**Crystals of space group Fm-3m: minimum optical phonon frequency, maximum zone-centre phonon frequency without LO shift and formation energy**

The table below lists the minimum optical phonon frequency, maximum zone-centre phonon frequency without LO shift and formation energy of 12 crystals of space group Fm-3m, all calculated with PBEsol in GPAW 26.7.0.

```
crystal     min. optical phonon at Γ (cm⁻¹)  max. phonon at Γ, no LO shift (cm⁻¹)  formation energy (eV/atom)
Cs2InAgBr6                            10.94                                   171                       -1.30
K3Sb                                  61.96                                   117                       -0.39
Ba2TiPbO6                             41.46                                   729                       -2.48
Li3Au                                175.05                                   376                       -0.37
K2GaCuCl6                            -44.99                                   285                       -1.36
AlFe3                                217.58                                   368                       -0.19
TiSnPb2O6                           -141.12                                   802                       -1.90
TiZn3                                161.12                                   251                       -0.11
Cs2SnCl6                              46.76                                   293                       -1.62
Na3In                                 86.35                                   151                       -0.04
Na3Cd                                 75.32                                   148                        0.00
Ba2TiNbO6                            125.27                                   716                       -3.09
```

Most crystals with a higher formation energy show a lower maximum zone-centre phonon frequency without LO shift, but this holds as a tendency rather than a rule. Compare Li3Au with K2GaCuCl6. Although Li3Au has a higher formation energy (-0.37 eV/atom versus -1.36 eV/atom), its maximum zone-centre phonon frequency without LO shift is higher (376 cm⁻¹ versus 285 cm⁻¹). When reading the phonon frequencies below, treat any negative entry as an imaginary frequency, which tells us that the structure is not stable as it stands. These results do not establish that all of the crystals can be made. Some of them have so far existed only on paper.